Ionisation energy and band gap of films that contain aluminium

The following table covers 7 films that contain aluminium. Their ionisation energy and band gap are not measured values but results of r2SCAN+D3(BJ) calculations that I carried out with VASP 6.6.1. The geometry of each crystal comes from a prior relaxation with r2SCAN.

| crystal | crystal structure | film | ionisation energy (eV) | band gap (eV) |
|---|---|---|---|---|
| Al3SbPN(010) | Cm | 5.4 Å | 5.18 | 0.65 |
| Al2GaSb2As(100) | Imm2 | 8.6 Å | 5.19 | 1.17 |
| AlAs(110) | zinc blende | 14.1 Å | 5.61 | 1.22 |
| Al3GaIn2As3P3(010) | Cm | 18.2 Å | 5.49 | 1.45 |
| Ga3AlN4(010) | Cm | 7.9 Å | 5.94 | 2.33 |
| AlIn2P3(010) | Cc | 3.5 Å | 5.74 | 2.56 |
| AlN(110) | zinc blende | 12.4 Å | 5.84 | 3.25 |

Where one crystal has a higher ionisation energy than another, its band gap is in most cases larger too. Compared with Al3GaIn2As3P3(010), AlAs(110) has a higher ionisation energy, 5.61 eV against 5.49 eV. Its band gap, however, is smaller: 1.22 eV for AlAs(110) and 1.45 eV for Al3GaIn2As3P3(010). The ionisation energy ranges from 5.18 eV for Al3SbPN(010) to 5.94 eV for Ga3AlN4(010).